Here are 14 films with (100) faces with their work function and surface energy. Every value was computed with PBEsol, and the runs were done in VASP.

\begin{tabular}{lrrrr}
\hline
crystal & crystal structure & film & work function (eV) & surface energy (J/m²) \\
\hline
VS2(100) & rutile & 17.0 Å & 5.75 & 0.5 \\
Sc3In2N5(100) & C2/m & 4.7 Å & 3.96 & 3.0 \\
NbWSi4(100) & C2/m & 12.0 Å & 4.30 & 2.4 \\
OsO2(100) & rutile & 8.9 Å & 5.40 & 2.0 \\
Nb2AsP(100) & Pmm2 & 8.4 Å & 4.65 & 2.6 \\
InCuAg2(100) & I-4m2 & 8.1 Å & 4.37 & 1.1 \\
Sn(100) & I4\_1/amd & 17.5 Å & 4.10 & 0.5 \\
MoO2(100) & P4\_2/mnm & 9.2 Å & 4.66 & 1.4 \\
MgZnO2(100) & Cmmm & 3.9 Å & 5.56 & 3.0 \\
LaSi2(100) & I4\_1/amd & 4.3 Å & 3.01 & 1.2 \\
ScVB2(100) & Pmn2\_1 & 9.2 Å & 3.62 & 2.7 \\
PtGe2(100) & Pnnm & 11.6 Å & 4.80 & 1.7 \\
Co5Ru(100) & C2/m & 6.1 Å & 5.16 & 2.7 \\
PtRu(100) & Pmn2\_1 & 5.4 Å & 5.01 & 2.9 \\
\hline
\end{tabular}

- The work function spans from 3.01 eV for LaSi2(100) up to 5.75 eV for VS2(100).
- We see no clear connection between the surface energy and the work function across these crystals.
- Splitting the table helps here: crystals that contain oxygen (3 of them) average 5.21 eV in work function, the remaining ones 4.43 eV.